## Results for crystals of four elements: c-axis Drude plasma energy and mean nearest-neighbour distance

Below are calculated values of the c-axis Drude plasma energy and mean nearest-neighbour distance for 16 crystals of four elements. The method is PBE, and the program is VASP.

| crystal | c-axis Drude plasma energy (eV) | mean nearest-neighbour distance (Å) |
|---|---|---|
| TiWMoC2 (R3m) | 3.910 | 2.122 |
| HfVWC3 (P3m1) | 3.806 | 2.172 |
| HfTi2CN2 (P-3m1) | 4.283 | 2.176 |
| InAuPd3Sn (P3m1) | 5.811 | 2.751 |
| HfTaNbN3 (I4mm) | 3.800 | 2.187 |
| Hf2TiCN2 (P3m1) | 5.029 | 2.215 |
| NbAlNiCu (P4mm) | 4.928 | 2.553 |
| InNiAuSn (P3m1) | 4.933 | 2.656 |
| ZrHf2C2N (I4mm) | 5.287 | 2.294 |
| HfTiSnN3 (P3m1) | 0.517 | 2.205 |
| TaWMoP3 (R3) | 5.799 | 2.481 |
| TiNbCr2N2 (P4mm) | 2.742 | 2.047 |
| NiAuSnSb (P3m1) | 4.642 | 2.670 |
| ZrNbCN (P3m1) | 4.374 | 2.247 |
| Al3NiIrRu (P4mm) | 3.929 | 2.553 |
| Hf2VCN2 (P3m1) | 3.136 | 2.181 |

The c-axis Drude plasma energy is highest for InAuPd3Sn, with 5.811 eV. It is lowest for HfTiSnN3, with 0.517 eV. Crystals with a larger mean nearest-neighbour distance mostly have a higher c-axis Drude plasma energy as well. There are exceptions.

Compare HfTiSnN3 with TiWMoC2. The mean nearest-neighbour distance is larger for HfTiSnN3 (2.205 Å) than for TiWMoC2 (2.122 Å). Still, the c-axis Drude plasma energy of HfTiSnN3 is lower, at 0.517 eV against 3.910 eV. The mean nearest-neighbour distance is almost equal for HfTiSnN3 (2.205 Å) and Hf2VCN2 (2.181 Å). The c-axis Drude plasma energy, however, is 0.517 eV for HfTiSnN3 and 3.136 eV for Hf2VCN2. The mean c-axis Drude plasma energy is 3.296 eV for the 5 crystals that contain titanium. It is 4.586 eV for the remaining crystals.